Calculated values of substitution energy and distance to the site's neighbours are given for 15 germanium-doped crystals that contain sulfur. All calculations were carried out in VASP 6.6.1 at the PBEsol level.

```
crystal,crystal structure,defect,substitution energy (eV),mean distance to neighbours (Å)
InCo3BiS2,R-3m,"Ge-doped, cell of 28 atoms",-0.486,2.6106
CuInS2,P6_3/mmc,"Ge-doped, cell of 32 atoms",1.189,2.5569
GaIn3S6,R3,"Ge-doped, cell of 30 atoms",1.191,2.5522
GaCuS2,R-3m,"Ge-doped, cell of 28 atoms",0.416,2.5390
AlGa2InS6,R3,"Ge-doped, cell of 30 atoms",1.216,2.5387
Co3Sn2S2,R-3m,"Ge-doped, cell of 28 atoms",0.426,2.5329
In2CuS4,spinel,"Ge-doped, cell of 28 atoms",0.271,2.4543
CuAsS,Pnma,"Ge-doped, cell of 24 atoms",-0.255,2.4140
Al2CdS4,I-4,"Ge-doped, cell of 35 atoms",2.917,2.4012
Co2NiS4,spinel,"Ge-doped, cell of 28 atoms",0.946,2.3644
MgAl2S4,Pnma,"Ge-doped, cell of 28 atoms",2.844,2.3633
Cu2HgSnS4,I-42m,"Ge-doped, cell of 32 atoms",0.066,2.2800
Cu3AsS4,P-43m,"Ge-doped, cell of 32 atoms",-1.085,2.2752
ZnAg2SnS4,I-4,"Ge-doped, cell of 32 atoms",0.080,2.2538
Na3AsS4,I-43m,"Ge-doped, cell of 32 atoms",0.089,2.2264
```

When the substitution energy is compared with the distance to the site's neighbours across the table, no systematic trend emerges. Averaged over the 3 crystals that contain aluminium, the substitution energy is 2.326 eV. For the remaining crystals the mean is 0.237 eV. Ge-doped CuAsS and Ge-doped Al2CdS4 have nearly the same distance to the site's neighbours (2.4140 Å and 2.4012 Å) but clearly different substitution energies (-0.255 eV and 2.917 eV). The lowest substitution energy was calculated for Ge-doped Cu3AsS4, -1.085 eV, whereas Ge-doped Al2CdS4 reaches the highest substitution energy in the set, 2.917 eV. The defects are neutral, and their energies refer to atoms exchanged with the pure elements.